Each row of the table is one of 7 crystals that contain sulfur, with its volume per atom, density and band gap as obtained from PBEsol calculations in GPAW.

| crystal | structure | volume per atom (Å³) | density (g/cm³) | band gap (eV) |
|---|---|---|---|---|
| Nb2P2SeS | Imm2 | 16.4 | 6.051 | 0.00 |
| Cr2FeS4 | spinel | 16.4 | 4.170 | 0.00 |
| TiWSeS | P3m1 | 15.1 | 9.394 | 0.00 |
| CdCu2GeS4 | Pmn2_1 | 19.5 | 4.697 | 0.42 |
| OsAsS | P2_1/c | 16.1 | 10.193 | 1.21 |
| Mg3TeSeS | P3m1 | 27.1 | 3.184 | 1.41 |
| TaCu3S4 | P-43m | 20.2 | 5.134 | 1.87 |

In this table, a larger band gap mostly goes along with a larger volume per atom. One exception is OsAsS compared with Nb2P2SeS: its band gap is larger, 1.21 eV against 0.00 eV, but its volume per atom of 16.1 Å³ is smaller than the 16.4 Å³ of Nb2P2SeS. With PBEsol, calculated band gaps tend to be smaller than the measured values.